The Young's modulus, linear thermal expansion coefficient at 300 K, Poisson's ratio and longitudinal speed of sound of the 20 crystals that contain aluminium in the following table are calculated values, obtained with PBEsol as implemented in VASP.

| crystal | structure | Young's modulus (GPa) | linear thermal expansion at 300 K (×10⁻⁶/K) | Poisson's ratio | longitudinal speed of sound (km/s) |
|---|---|---|---|---|---|
| Ti3AlB | Pm-3m | 250 | 6 | 0.20 | 8.3 |
| InAlN2 | R-3m | 334 | 9 | 0.24 | 7.6 |
| ScAlIn2N4 | Cmmm | 294 | 13 | 0.26 | 7.4 |
| Al2GaAs3 | P3m1 | 102 | 4 | 0.26 | 5.5 |
| AlInO3 | R3c | 257 | 6 | 0.26 | 7.2 |
| Al6PN5 | P31m | 243 | 3 | 0.26 | 9.8 |
| Al2GaP3 | P3m1 | 122 | 3 | 0.27 | 7.1 |
| Al4As3P | P-43m | 104 | 4 | 0.27 | 6.2 |
| Al3InAs4 | R3m | 90 | 4 | 0.28 | 5.2 |
| LiAl2Rh | Heusler | 166 | 11 | 0.29 | 6.5 |
| Al2InAs2P | I-4m2 | 92 | 4 | 0.29 | 5.4 |
| Al3InP4 | Pm | 104 | 3 | 0.29 | 6.6 |
| TiAlAg | P6_3/mmc | 154 | 12 | 0.29 | 5.7 |
| Al4Rh3Ir | Im-3m | 270 | 8 | 0.30 | 6.1 |
| Al2NiRh | P4/mmm | 224 | 10 | 0.30 | 6.5 |
| NbAlO4 | P2/c | 241 | 4 | 0.31 | 8.1 |
| Al3PtRhIr | P4mm | 234 | 10 | 0.32 | 5.4 |
| Al2InNi3 | P-3m1 | 161 | 13 | 0.33 | 5.6 |
| Al4Ni3Pt | Im-3m | 181 | 12 | 0.33 | 5.8 |
| YAlAg2 | Heusler | 58 | 16 | 0.40 | 4.1 |

In general, a higher longitudinal speed of sound goes along with a higher Young's modulus in this set. The tendency does not hold for every pair. Al3InP4 has the higher longitudinal speed of sound (6.6 km/s against 5.4 km/s for Al3PtRhIr), yet its Young's modulus of 104 GPa is lower than that of Al3PtRhIr, at 234 GPa. Among the entries, Al6PN5 has the highest longitudinal speed of sound at 9.8 km/s, while YAlAg2 has the lowest, at 4.1 km/s.